The table lists net spin moment per atom and density of states near the Fermi level for 9 crystals that contain iron, calculated with MS2 in VASP.

```
crystal            structure  net moment per atom (μB)  DOS within 0.2 eV of the Fermi level (states/eV per atom)
BaFeO3      cubic perovskite                      0.71                                                      0.224
FePb                   P2_13                      1.19                                                      0.563
Fe5Co3NiPt              P4mm                      2.11                                                      0.687
FePd               CsCl type                      1.73                                                      0.965
TaFePb2O6             P4/mmm                      0.10                                                      0.127
FeNi                    R-3m                      1.68                                                      0.868
FePd                    R-3m                      1.67                                                      0.834
FePd                  P4/mmm                      1.67                                                      0.605
AlFe3B                 Pm-3m                      0.46                                                      0.286
```

Crystals whose net spin moment per atom is larger tend to have a higher density of states near the Fermi level as well. This does not hold for Fe5Co3NiPt and FeNi. Although Fe5Co3NiPt has the larger net spin moment per atom (2.11 μB against 1.68 μB), its density of states near the Fermi level of 0.687 states/eV per atom is lower than the 0.868 states/eV per atom of FeNi. Fe5Co3NiPt shows the largest net spin moment per atom here (2.11 μB), while TaFePb2O6 shows the smallest (0.10 μB). For the 3 entries that contain palladium, the mean net spin moment per atom comes to 1.69 μB, compared with 1.04 μB for the rest.